Calculations with PBE, run in Elk, supply the effective electron mass and minimum direct gap of the 8 crystals that contain lithium in the table.

| crystal | electron mass (mₑ) | minimum direct gap (eV) |
|---|---|---|
| LiAlO2 (R-3m) | 0.50 | 6.3 |
| CsLiI2 (P-3m1) | 0.36 | 3.5 |
| NaLiSe (half-Heusler) | 0.26 | 2.5 |
| Li3Sb (Fm-3m) | 0.36 | 2.3 |
| LiInS2 (I-42d) | 0.31 | 2.2 |
| LiZnP (half-Heusler) | 0.32 | 1.5 |
| NaLiS2 (P6_3/mmc) | 0.39 | 0.9 |
| Li2Be2GeS (P4mm) | 0.56 | 0.9 |

At the top of the range in effective electron mass stands Li2Be2GeS with 0.56 mₑ. At the bottom stands NaLiSe with 0.26 mₑ. In this set, the minimum direct gap does not follow the effective electron mass in any recognizable way.